Change in volume per atom and distance to the site's neighbours across point defects in crystals that contain mercury

Below you'll find 10 point defects in crystals that contain mercury with their change in volume per atom and distance to the site's neighbours. These are calculated values. The method was MACE-MPA-0, run in MACE.

```
crystal      crystal structure                                                             defect  change in volume (%)  mean distance to neighbours (Å)
CaHg                      Cmmm  In-doped, +1% biaxial strain in the (110) plane, cell of 32 atoms                   0.2                            3.310
Li3Mg3Hg2                P-6m2                                         Al-doped, cell of 24 atoms                  −0.3                            2.989
LiHg                 CsCl type                                         Ag-doped, cell of 32 atoms                  −0.9                            2.850
CdHg6Te5Se2                R3m                                                             20% Sb                  −0.6                            2.829
Cd2HgTeS2                 P3m1                                          P-doped, cell of 24 atoms                  −0.3                            2.515
In2HgS4               I4_1/amd                                         Si-doped, cell of 28 atoms                  −2.8                            2.399
ZnHgS2                    P3m1                                         Ga-doped, cell of 36 atoms                   0.5                            2.366
Cr2HgS4                 spinel                                         Cu-doped, cell of 28 atoms                  −3.3                            2.357
Hg3SeSBr2                   C2                                                           8.33% Al                   2.6                            2.308
Cu2HgSnS4                I-42m                                         Ge-doped, cell of 32 atoms                  −1.7                            2.302
```

In-doped CaHg comes out with the largest distance to the site's neighbours, 3.310 Å. At the other end is Ge-doped Cu2HgSnS4, with 2.302 Å. Sorting by distance to the site's neighbours doesn't bring the change in volume per atom into any clear order. The 6 crystals that contain sulfur have a mean distance to the site's neighbours of 2.375 Å. The others average 2.994 Å.